Calculated maximum zone-centre phonon frequency without LO shift, minimum optical phonon frequency and volume per atom for crystals of space group Pmm2 that contain tin

The table lists maximum zone-centre phonon frequency without LO shift, minimum optical phonon frequency and volume per atom for 10 crystals of space group Pmm2 that contain tin. All values were calculated at the PBE level with VASP.

| crystal | max. phonon at Γ, no LO shift (cm⁻¹) | min. optical phonon at Γ (cm⁻¹) | volume per atom (Å³) |
|---|---|---|---|
| SnPbTe2 | 76.39 | −25.6 | 34.499 |
| SnPbTeS | 180.29 | −54.4 | 31.946 |
| SnPbSe2 | 90.88 | −44.5 | 29.267 |
| SiGe2Sn | 338.11 | 71.0 | 25.853 |
| Si3Ge4Sn | 387.39 | 54.9 | 23.654 |
| CuAg5Sn2 | 152.61 | 51.0 | 18.682 |
| ZrSnPb2O6 | 720.97 | −73.4 | 14.619 |
| ScTaSn2O6 | 776.15 | −130.8 | 14.429 |
| HfTiSn2O6 | 759.66 | −53.1 | 13.995 |
| Sr2TiSnO6 | 731.44 | −155.1 | 13.179 |

- On the whole, the volume per atom is smaller in crystals whose maximum zone-centre phonon frequency without LO shift is higher.
- SiGe2Sn and CuAg5Sn2 go against this tendency. SiGe2Sn has the higher maximum zone-centre phonon frequency without LO shift (338.11 cm⁻¹ against 152.61 cm⁻¹), but its volume per atom is larger (25.853 Å³ against 18.682 Å³).
- The volume per atom ranges from 13.179 Å³ for Sr2TiSnO6 to 34.499 Å³ for SnPbTe2.

PBE usually gives volumes slightly larger than measured. Densities therefore come out slightly too low. In this table, imaginary phonon frequencies are listed as negative numbers. Any such entry shows that the structure is unstable as given.